For this exercise I calculated the band gaps of 7 crystals that contain selenium with G0W0@LDA, running ABINIT 10.8.3, and collected the results in the table below. For the structures themselves I relied on a prior relaxation with r2SCAN+D3(BJ). Only the mean atomic mass is not a calculated result here. The formula determines it.

| crystal | structure | band gap (eV) | mean atomic mass (u) |
|---|---|---|---|
| HfSnSe3S | P3m1 | 0.71 | 94.4 |
| WSeS | P6_3mc | 1.41 | 98.3 |
| AlSe | C2/m | 2.18 | 53.0 |
| InSe | C2/m | 1.46 | 96.9 |
| ZnSe | zinc blende | 2.11 | 72.2 |
| WMoSe4 | P-6m2 | 1.28 | 99.3 |
| ZnSe | P4/nmm | 2.49 | 72.2 |

Crystals with a larger band gap mostly have a lower mean atomic mass. Among the exceptions I count WSeS and HfSnSe3S. Here the crystal with the larger band gap, WSeS (1.41 eV against 0.71 eV), has the higher mean atomic mass (98.3 u against 94.4 u). Of all entries, ZnSe (P4/nmm) has the largest band gap, at 2.49 eV, and HfSnSe3S the smallest, at 0.71 eV.